## Point defects in crystals that contain nitrogen, computed density of states near the Fermi level and distance to the site's neighbours

Listed here are 10 point defects in crystals that contain nitrogen together with their density of states near the Fermi level and distance to the site's neighbours, each calculated with LDA in Quantum ESPRESSO.

| crystal | crystal structure | defect | DOS within 0.4 eV of the Fermi level (states/eV per atom) | mean distance to neighbours (Å) |
|---|---|---|---|---|
| Ti4CN3 | Pmmm | 16.7% Cl | 0.42 | 2.363 |
| ZrN | rock salt | 12.5% Ru | 0.38 | 2.403 |
| ZrHf2Ti2N5 | I4/mmm | 20% O | 0.34 | 2.218 |
| HfWN | P31m | 16.7% C | 0.30 | 2.154 |
| HfN | rock salt | Sn-doped, cell of 32 atoms | 0.29 | 2.266 |
| KWN2F | P4/mmm | O-doped, cell of 30 atoms | 0.27 | 1.881 |
| GaIn5As3N3 | P31m | Sb-doped, cell of 36 atoms | 0.25 | 2.679 |
| Hf3CN2 | P6_322 | 25% Se | 0.24 | 2.501 |
| AlInSbN | R3m | 14.3% Se | 0.23 | 2.399 |
| Ga4AsN3 | P3m1 | Ge-doped, cell of 32 atoms | 0.10 | 2.326 |

Of the crystals in the table, Ti4CN3 with 16.7% Cl has the highest density of states near the Fermi level (0.42 states/eV per atom) and Ge-doped Ga4AsN3 the lowest (0.10 states/eV per atom). Within this set, the density of states near the Fermi level shows no evident dependence on the distance to the site's neighbours. For ZrN with 12.5% Ru and AlInSbN with 14.3% Se the distance to the site's neighbours is 2.403 Å and 2.399 Å, nearly equal, whereas the density of states near the Fermi level is clearly different, 0.38 states/eV per atom and 0.23 states/eV per atom.